Computed maximum atomic spin moments for crystals of three elements

For 16 crystals of three elements I computed the maximum atomic spin moments with HSE03. The calculations were carried out in VASP, and the table summarizes the results. The crystal structures were relaxed beforehand with r2SCAN. The mean atomic mass follows from the formula and does not depend on the calculations.

\begin{tabular}{lrr}
\hline
crystal & mean atomic mass (u) & max. spin moment of an atom (μB) \\
\hline
TiMnO3 (R-3) & 30.2 & 4.52 \\
VCrO3 (R3c) & 30.2 & 2.97 \\
VFeO3 (R3c) & 31.0 & 4.24 \\
KCoF3 (P4/mmm) & 31.0 & 2.77 \\
K2RhF6 (P-3m1) & 32.8 & 0.81 \\
Zn2Co3O8 (P6\_3mc) & 33.5 & 0.79 \\
MnGeO3 (R-3) & 35.1 & 4.55 \\
HfV3O8 (C2/m) & 38.3 & 1.04 \\
Sr3Mn2O8 (R-3m) & 38.5 & 1.79 \\
Y3TiO6 (P-62m) & 41.1 & 0.73 \\
MnSnO3 (R-3) & 44.3 & 4.57 \\
HfVO4 (R-3m) & 48.9 & 1.20 \\
MnBeSe2 (P-4m2) & 55.5 & 4.48 \\
CsCoCl3 (P6\_3/mmc) & 59.6 & 2.67 \\
BiFeO3 (R3c) & 62.6 & 4.22 \\
FePdTe2 (P-3m1) & 104.4 & 3.26 \\
\hline
\end{tabular}

At 4.57 μB, the maximum atomic spin moment of MnSnO3 is the largest in the table. The smallest maximum atomic spin moment, 0.73 μB, belongs to Y3TiO6. Knowing the mean atomic mass of a crystal here gives no clear indication of its maximum atomic spin moment.